## A table of electron affinity, band gap and ionisation energy for sheets that contain hafnium

The table lists the electron affinity, band gap and ionisation energy of 11 sheets that contain hafnium, calculated with r2SCAN in GPAW 26.7.0. The crystal structures had been relaxed beforehand with PBE.

```
crystal         electron affinity (eV)  band gap (eV)  ionisation energy (eV)
HfTiSe4                           5.40          0.162                    5.56
Zr2Hf2Te3Se3S2                    5.03          0.299                    5.33
Hf2TeSeS2                         4.85          0.344                    5.20
ZrHf3Te4Se4                       4.82          0.467                    4.88
HfSe2                             4.94          0.972                    5.91
Hf4Se5S3                          5.00          1.038                    6.04
Zr2Hf2Se3S5                       5.22          1.106                    6.33
HfPtS4                            5.29          1.115                    6.40
HfSeS                             5.01          1.139                    6.15
Hf3SeS5                           5.07          1.405                    6.47
HfS2                              5.08          1.655                    6.73
```

- Ordered by band gap, the crystals fall roughly into the same order of ionisation energy.
- The trend does not hold for ZrHf3Te4Se4 relative to HfTiSe4. The band gap is larger for ZrHf3Te4Se4 (0.467 eV) than for HfTiSe4 (0.162 eV), while the ionisation energy is lower for ZrHf3Te4Se4 (4.88 eV) than for HfTiSe4 (5.56 eV).
- Averaged over the 3 crystals that contain tellurium, the band gap is 0.370 eV, against 1.074 eV for the rest.